The volume per atom and density of 18 crystals of three elements were computed with PBEsol. VASP 6.6.1 was used for all runs, and the table shows the results.

```
crystal                volume per atom (Å³)  density (g/cm³)
Mg2NF (I4_1/amd)                     10.946            3.095
MgHg4Te5 (I-4m2)                     34.362            7.078
Cd2TeSe (Ima2)                       31.156            5.748
Rb4PCl (P-6m2)                       34.928            3.235
Mg3Ni8Pd (P-4m2)                     12.401            7.240
AlAuTe2 (R3m)                        30.166            6.594
NdNi2Si2 (I4/mmm)                    15.099            6.990
VPO4 (Cmcm)                          10.639            3.796
GaFeO3 (R32)                          9.790            5.888
Sc2SnTe4 (I-4m2)                     29.982            5.689
Ag2PbS2 (P-3m1)                      21.284            7.600
TiVO3 (R3c)                           9.928            4.911
Tl2SiSe3 (P-1)                       28.285            6.593
TiCu4Ir (F-43m)                      12.312           11.111
NbTlPt (half-Heusler)                20.326           13.408
ZrSi2N4 (P2_1/m)                     12.377            3.899
CaZn2Ga2 (P4/nmm)                    18.473            5.578
MnNi2Si (P4_2/mmc)                   11.193            7.433
```

Here the density and the volume per atom seem unrelated. Neither tracks the other in a clear way. The mean atomic mass in u, divided by the volume per atom in Å³, gives the density after multiplication by 1.6605. The unit is then g/cm³. The volume per atom is largest for Rb4PCl (34.928 Å³) and smallest for GaFeO3 (9.790 Å³).